For 9 point defects in crystals that contain oxygen, the table gives the gap between filled and empty levels, maximum atomic spin moment and change in volume per atom as calculated with r2SCAN in VASP 6.6.1.

```
crystal    crystal structure                      defect  gap between filled and empty levels (eV)  max. spin moment of an atom (μB)  change in volume (%)
BPO4                     I-4                      20% Zn                                      0.17                               0.1                 8.780
Si3GeO8                   C2  Ga-doped, cell of 24 atoms                                      0.00                               0.2                 2.538
KLaTi2O6              P4/mmm                     8.33% N                                      0.00                               0.5                 0.932
LaScSi2O7                 C2                     4.76% N                                      1.87                               0.6                 0.922
BaO                NiAs type  Rb-doped, cell of 36 atoms                                      0.00                               0.1                 0.494
MgCO3                   R-3c  Co-doped, cell of 40 atoms                                      1.90                               2.7                 0.044
SrWO4                 I4_1/a  Ta-doped, cell of 24 atoms                                      0.00                               0.2                −0.040
Nb2O5                   C2/m                    12.5% Ru                                      0.93                               1.8                −1.115
LaB3O6                  C2/c  Hf-doped, cell of 40 atoms                                      0.67                               0.7                −2.681
```

Although LaScSi2O7 with 4.76% N and Co-doped MgCO3 match closely in gap between filled and empty levels, at 1.87 eV and 1.90 eV, their maximum atomic spin moment is clearly different, 0.6 μB against 2.7 μB. On the whole, the maximum atomic spin moment is larger where the gap between filled and empty levels is larger. Compare BPO4 with 20% Zn with KLaTi2O6 with 8.33% N. The gap between filled and empty levels of BPO4 with 20% Zn is larger (0.17 eV against 0.00 eV), while its maximum atomic spin moment is smaller (0.1 μB against 0.5 μB).